## Memo on longitudinal speed of sound, Debye temperature, Poisson's ratio and bulk modulus of crystals of space group Pmmm

The longitudinal speed of sound, Debye temperature, Poisson's ratio and bulk modulus of 13 crystals of space group Pmmm are tabulated below. I obtained them from calculations with PBEsol, carried out in GPAW 26.7.0.

```
crystal    longitudinal speed of sound (km/s)  elastic Debye temperature (K)  Poisson's ratio  bulk modulus (GPa)
HfTa3C4                                 6.634                            587             0.21                 322
ZrTa3C4                                 7.002                            618             0.22                 316
Ta3MoC4                                 6.921                            605             0.24                 345
KNaTaNbO6                               7.805                            638             0.26                 197
TaCoRhRu                                5.964                            460             0.28                 287
AlCoCu                                  6.230                            468             0.29                 143
TaW2Mo                                  5.223                            367             0.30                 284
Ti2ZnSi                                 6.392                            462             0.31                 140
TiVGe2                                  5.748                            407             0.31                 145
AlNiCu                                  5.876                            419             0.32                 132
CsPbI2Cl                                2.293                            106             0.35                  18
TaNbW2                                  4.761                            297             0.35                 257
AlCu2Au                                 4.366                            270             0.38                 150
```

I find the highest Poisson's ratio for AlCu2Au, 0.38, and the lowest Poisson's ratio for HfTa3C4, 0.21. I see a tendency for the Poisson's ratio to run against the Debye temperature: where the Debye temperature is higher, the Poisson's ratio is mostly lower. An example against the trend: KNaTaNbO6 has a higher Debye temperature than HfTa3C4, 638 K compared with 587 K, and still a higher Poisson's ratio, 0.26 compared with 0.21. Mean Poisson's ratio: 0.22 for the 3 crystals that contain carbon, 0.32 for the others.